# Crystals of three elements and their effective electron mass and band gap

For 11 crystals of three elements, effective electron mass and band gap were calculated with GPAW 26.7.0 at the PBEsol level, and the results are collected below. Mean atomic masses were taken from the formulas, not from the calculations.

```
crystal   structure  electron mass (mₑ)  mean atomic mass (u)  band gap (eV)
NaNbO3          R3m                0.79                    33            2.4
NaLiS2         P3m1                0.49                    24            1.1
Si3Ge3N8         P3                0.39                    30            3.2
MgAl2Se4     spinel                0.36                    56            1.7
Si4GeC          P-1                0.26                    33            0.3
BaPbCl6        R-3m                0.23                    70            0.4
MgZn5O6        C222                0.18                    37            1.0
In2HgS4         I-4                0.15                    80            1.1
Al6SbAs5         Cm                0.14                    55            1.0
ScIn2N3        P3m1                0.13                    53            0.7
Zn3CdSe4      P-43m                0.08                    78            1.0
```

As a rule, a higher mean atomic mass goes along with a smaller effective electron mass in this table. For MgAl2Se4 and MgZn5O6, things go the other way: MgAl2Se4 leads in mean atomic mass with 56 u against 37 u, but its effective electron mass is larger, at 0.36 mₑ compared with 0.18 mₑ. In the comparison of BaPbCl6 with ScIn2N3, we found a further exception. Here BaPbCl6 has the higher mean atomic mass (70 u versus 53 u for ScIn2N3), and still its effective electron mass is larger (0.23 mₑ versus 0.13 mₑ).